So we have 7 crystals of three elements. For each, the table shows the bulk modulus, elastic constant C11, shear modulus and effective hole mass, calculated with vdW-DF-cx. The code was SIESTA.

| crystal | structure | bulk modulus (GPa) | C11 (GPa) | shear modulus (GPa) | hole mass (mₑ) |
|---|---|---|---|---|---|
| HfPtSi | half-Heusler | 181.81 | 251.92 | 70.3 | 0.5 |
| ScPdP | half-Heusler | 128.90 | 160.38 | 41.9 | 0.2 |
| MgZnSe2 | P3m1 | 51.35 | 76.80 | 16.9 | 0.4 |
| GaInS2 | P6_3mc | 34.10 | 85.85 | 19.4 | 0.3 |
| GaInS2 | R3m | 32.27 | 87.46 | 19.3 | 0.3 |
| KPbCl3 | cubic perovskite | 28.93 | 69.65 | 9.2 | 0.2 |
| K5ICl4 | R-3m | 16.25 | 27.92 | 9.0 | 1.2 |

Compare the shear modulus with the effective hole mass. There's no clear pattern in this table.